Calculated volume per atom, maximum zone-centre phonon frequency without LO shift and formation energy of crystals of four elements

All of the numbers in the following table come from calculations with PET-OMat-S, run in UPET 0.3.1. They give the volume per atom, maximum zone-centre phonon frequency without LO shift and formation energy of 9 crystals of four elements. Keep in mind that this kind of calculation does not show whether all of these crystals can be made. Some of them are known only from theory.

| crystal | volume per atom (Å³) | max. phonon at Γ, no LO shift (cm⁻¹) | formation energy (eV/atom) |
|---|---|---|---|
| YSc2Ga2N5 (R-3m) | 11.45 | 639 | −1.094 |
| TaAlNiRu (P4mm) | 14.23 | 325 | −0.462 |
| ZrHfRu3N5 (Imm2) | 10.81 | 601 | −0.461 |
| Al2Cu2Te3S (C2) | 25.34 | 367 | −0.435 |
| Pd2Pt2SiGe (P-6m2) | 14.99 | 265 | −0.355 |
| Ca2ZrMnBi4 (P-4m2) | 28.62 | 179 | −0.351 |
| HfTiMo2Si4 (Pmm2) | 15.59 | 409 | −0.350 |
| NiMoSiGe (P2_1/m) | 14.47 | 408 | −0.230 |
| GaInBiSb (R3m) | 35.16 | 173 | −0.024 |

If we sort the table by volume per atom, GaInBiSb comes out on top with 35.16 Å³, and ZrHfRu3N5 sits at the bottom with 10.81 Å³. As a rule of thumb for this table, a larger volume per atom mostly comes with a lower maximum zone-centre phonon frequency without LO shift, even if not every pair of crystals follows it. We should not expect the rule to hold for every pair. For HfTiMo2Si4 and TaAlNiRu, the volume per atom values are 15.59 Å³ and 14.23 Å³, so HfTiMo2Si4 has the larger one, but the maximum zone-centre phonon frequency without LO shift values are 409 cm⁻¹ and 325 cm⁻¹, and the maximum zone-centre phonon frequency without LO shift of HfTiMo2Si4 is higher.